### Computed band gaps for crystals that contain indium

Using VASP, the band gaps were calculated at the PBEsol level for 14 crystals that contain indium, and the values are summarised in the following table. The geometries were taken from earlier relaxations performed with LDA. The mean atomic mass given in the table is derived from the composition alone and is not a result of the calculations. The band gaps obtained with PBEsol generally underestimate those found by experiment. The calculations say nothing about the synthesisability of these crystals, some of which have been proposed only on paper.

```
crystal    structure  band gap (eV)  mean atomic mass (u)
In16Se11S         Pm           0.00                 97.78
YInAgAu3         R3m           0.00                150.42
Ga5InN6        P-3m1           0.62                 45.62
Al5InN6        P-3m1           3.12                 27.81
InAu3           Pmmn           0.00                176.43
Sc2InN3         C2/m           0.77                 41.13
In2GeS           R3m           0.00                 83.58
AlIn3As4          Cm           0.28                 83.89
VInPb2O6      P4/mmm           0.00                 67.62
Sc3InN4         Cmmm           0.65                 38.21
YInAg4         F-43m           0.00                105.87
MgIn2SiO6       I4/m           0.94                 37.80
GaInN2          P3m1           0.42                 53.14
Al5In3As8       Amm2           1.09                 67.42
```

A higher mean atomic mass is, on the whole, accompanied by a smaller band gap. The comparison of Al5In3As8 with Sc3InN4 runs counter to this trend. Although Al5In3As8 has the higher mean atomic mass of the two (67.42 u against 38.21 u), its band gap is larger (1.09 eV against 0.65 eV). Separating the table into the 3 crystals that contain aluminium and the others gives mean band gaps of 1.50 eV and 0.31 eV respectively.